The table below lists the density, volume per atom and formation energy of 9 crystals of space group P6_3/mmc. All values were calculated with r2SCAN in GPAW.

```
crystal   density (g/cm³)  volume per atom (Å³)  formation energy (eV/atom)
YN                    5.0                17.082                      −1.879
Zr2SeC                6.9                16.455                      −1.433
Ti3SiC2               4.5                12.038                      −0.958
NbMoN2                8.7                10.402                      −0.895
NbC                   6.6                13.116                      −0.630
PbSe                  6.6                35.877                      −0.555
Sc2Ga                 4.3                20.390                      −0.547
Ta3Al3C5              9.3                11.133                      −0.410
WMo2N3               11.6                 9.993                      −0.405
```

Crystals with a higher density generally had a smaller volume per atom. This did not hold for PbSe and Ti3SiC2. The density of PbSe, 6.6 g/cm³, exceeded that of Ti3SiC2, 4.5 g/cm³, but the volume per atom of PbSe was larger, at 35.877 Å³ against 12.038 Å³. Although PbSe had the larger volume per atom, it was the denser of the two because its atoms were heavier on average, with a mean atomic mass of 143.1 u against 32.6 u for Ti3SiC2. Among these crystals, WMo2N3 had the smallest volume per atom (9.993 Å³) and PbSe the largest (35.877 Å³).